Calculated maximum gap near the Fermi level, substitution energy and change in volume per atom for niobium-doped crystals that contain oxygen

The values of maximum gap near the Fermi level, substitution energy and change in volume per atom shown here for 8 niobium-doped crystals that contain oxygen come from PBEsol calculations carried out in VASP.

| crystal | crystal structure | defect | max. gap near the Fermi level (eV) | substitution energy (eV) | change in volume (%) |
|---|---|---|---|---|---|
| YVO4 | I4_1/amd | Nb-doped, cell of 36 atoms | 3.0 | -0.24 | 1.57 |
| SrTiO3 | I4/mcm | Nb-doped, cell of 40 atoms | 2.0 | 1.09 | 1.21 |
| Sr3Sn2O7 | Cmcm | Nb-doped, cell of 24 atoms | 2.7 | -2.60 | 0.92 |
| WO3 | P4/nmm | Nb-doped, −1% biaxial strain in the (001) plane, cell of 32 atoms | 0.8 | 0.12 | 0.52 |
| CaZrTa2O8 | C2 | Nb-doped, cell of 24 atoms | 3.3 | 0.40 | -0.11 |
| HfSiO4 | I4_1/amd | Nb-doped, cell of 36 atoms | 3.4 | 4.13 | -0.14 |
| LuScTa2O8 | P2 | Nb-doped, cell of 24 atoms | 3.8 | 0.52 | -0.15 |
| ZrHf3O8 | Pmm2 | Nb-doped, cell of 24 atoms | 3.4 | 3.66 | -0.34 |

In this set, Nb-doped ZrHf3O8 has the smallest change in volume per atom, at -0.34 %, and Nb-doped YVO4 the largest change in volume per atom, at 1.57 %. Crystals with a larger change in volume per atom mostly show a smaller maximum gap near the Fermi level, with some exceptions. One exception is Nb-doped YVO4 against Nb-doped WO3: Nb-doped YVO4 has the larger change in volume per atom (1.57 % against 0.52 %), yet its maximum gap near the Fermi level is larger, at 3.0 eV compared with 0.8 eV. Defect energies here are for neutral defects, with atoms exchanged with the pure elements.